In this example, 6 crystals of space group P2_1 that contain nitrogen are compared. Their band gap and effective electron mass were calculated with PBE, using Quantum ESPRESSO 7.5. No calculation is needed for the mean atomic mass, since it follows from the formula of each crystal.

| crystal | mean atomic mass (u) | band gap (eV) | electron mass (mₑ) |
|---|---|---|---|
| Al2GaAsN2 | 37.8 | 2.0 | 0.18 |
| Al2GaPN2 | 30.4 | 2.6 | 0.23 |
| Al2GaSbN2 | 45.6 | 0.7 | 0.28 |
| MgZnSi2N4 | 25.2 | 3.5 | 0.35 |
| SiGeN2O | 28.9 | 3.6 | 0.42 |
| YAlGaN3 | 37.9 | 2.5 | 0.69 |

For SiGeN2O, the band gap is largest in the table, at 3.6 eV. For Al2GaSbN2, it is smallest, at 0.7 eV. A larger band gap mostly goes with a lower mean atomic mass in this table, but not in every case.

An exception to this tendency is formed by SiGeN2O and MgZnSi2N4. The band gap of SiGeN2O is larger (3.6 eV against 3.5 eV), yet its mean atomic mass (28.9 u) is higher than that of MgZnSi2N4 (25.2 u). The series Al2GaPN2 2.6 eV, Al2GaAsN2 2.0 eV, Al2GaSbN2 0.7 eV shows what happens when one element is moved down its group of the periodic table: the band gap decreases at every step.

Calculations like these are not able to show that every one of these crystals can be made. A number of them exist only on paper.